For 12 crystals that contain rubidium, the density, band gap and formation energy were calculated with PBE in Quantum ESPRESSO. The results are given in the following table. It should be kept in mind that the mean atomic mass follows from the composition and was not calculated. PBE usually gives volumes slightly larger than measured, and therefore densities slightly too low.

```
crystal     structure  mean atomic mass (u)  density (g/cm³)  band gap (eV)  formation energy (eV/atom)
Rb2TaNbO6      P4/mmm                 54.08            6.672            1.5                     -2.4769
CsRbZrCl6       F-43m                 58.03            2.913            3.6                     -2.0487
RbWN2F         P4/mmm                 63.26            7.488            0.0                     -0.6973
Rb4AuRhC4       P-3m1                 68.98            4.126            0.6                      0.0746
RbLaMn4As4       C2/m                 74.38            5.771            0.0                     -0.5395
RbRu2SbO6      P4/mmm                 50.54            6.772            0.0                     -0.9593
RbPb2PBr2       P-6m2                115.11            5.710            0.3                     -0.8169
RbWAs2F        P4/mmm                 87.63            6.591            0.0                     -0.4424
RbWP2F         P4/mmm                 70.05            5.689            0.0                     -0.5356
RbRu2BiO6      P4/mmm                 59.26            7.843            0.0                     -1.0311
RbCd4As3       P4/mmm                 94.98            5.605            0.0                     -0.2359
RbHg4As3       P4/mmm                139.07            8.355            0.0                     -0.0117
```

The formation energy ranges from -2.4769 eV/atom for Rb2TaNbO6 to 0.0746 eV/atom for Rb4AuRhC4. The data indicate that formation energy and mean atomic mass tend to increase together. A higher formation energy is mostly accompanied by a higher mean atomic mass. This does not hold for Rb4AuRhC4 and RbPb2PBr2. The formation energy is 0.0746 eV/atom for Rb4AuRhC4 and -0.8169 eV/atom for RbPb2PBr2, whereas the mean atomic mass is 68.98 u for Rb4AuRhC4 and 115.11 u for RbPb2PBr2, so that the mean atomic mass of Rb4AuRhC4 is lower. A monotonic increase in formation energy is seen down the group in the series RbWN2F -0.6973 eV/atom, RbWP2F -0.5356 eV/atom, RbWAs2F -0.4424 eV/atom.